Crystals that contain tin: formation energy and density

The values in the following table are the formation energy and density of 15 crystals that contain tin. I obtained them from r2SCAN calculations carried out in the unnamed code.

```json
[
  {"crystal": "GeSnO4 (C2/m)", "formation energy (eV/atom)": -1.5297, "density (g/cm³)": 3.48},
  {"crystal": "CdSnPb2Se4 (R3m)", "formation energy (eV/atom)": -0.5976, "density (g/cm³)": 7.33},
  {"crystal": "CuAgSn8 (C222)", "formation energy (eV/atom)": 0.1344, "density (g/cm³)": 7.51},
  {"crystal": "HfSnSe4 (Imma)", "formation energy (eV/atom)": -0.9317, "density (g/cm³)": 6.32},
  {"crystal": "AuSn3 (Cu3Au type)", "formation energy (eV/atom)": 0.1993, "density (g/cm³)": 9.41},
  {"crystal": "Hf2TiSnO8 (P2)", "formation energy (eV/atom)": -3.1369, "density (g/cm³)": 6.78},
  {"crystal": "Ni6Sn2B (P-62m)", "formation energy (eV/atom)": -0.1286, "density (g/cm³)": 9.01},
  {"crystal": "Ga3Cu3Sn2 (P4mm)", "formation energy (eV/atom)": 0.1748, "density (g/cm³)": 7.61},
  {"crystal": "Ba3Ti2SnO9 (P-3m1)", "formation energy (eV/atom)": -3.0936, "density (g/cm³)": 6.47},
  {"crystal": "Sn2Pb3S5 (R-3m)", "formation energy (eV/atom)": -0.5766, "density (g/cm³)": 6.56},
  {"crystal": "MgSn2Pb3Te6 (C2/m)", "formation energy (eV/atom)": -0.4940, "density (g/cm³)": 6.99},
  {"crystal": "Sr2HfSnO6 (P4/mmm)", "formation energy (eV/atom)": -3.0395, "density (g/cm³)": 6.90},
  {"crystal": "Cu3AuSn4 (P-3m1)", "formation energy (eV/atom)": -0.0345, "density (g/cm³)": 9.13},
  {"crystal": "ScHfSn (P4/nmm)", "formation energy (eV/atom)": -0.5704, "density (g/cm³)": 8.12},
  {"crystal": "MgScGaSnN4 (Pm)", "formation energy (eV/atom)": -0.8193, "density (g/cm³)": 4.87}
]
```

The highest density in the table belongs to AuSn3 (9.41 g/cm³), the lowest to GeSnO4 (3.48 g/cm³). Where one crystal has a higher density than another, its formation energy is usually higher too. Hf2TiSnO8 has a higher density than MgScGaSnN4 (6.78 g/cm³ against 4.87 g/cm³), yet its formation energy is lower: -3.1369 eV/atom against -0.8193 eV/atom. A near match in density (6.99 g/cm³ for MgSn2Pb3Te6, 6.90 g/cm³ for Sr2HfSnO6) does not bring a match in formation energy, which is -0.4940 eV/atom and -3.0395 eV/atom respectively. A mean density of 5.91 g/cm³ for the 4 crystals that contain oxygen stands against a mean of 7.53 g/cm³ for all others.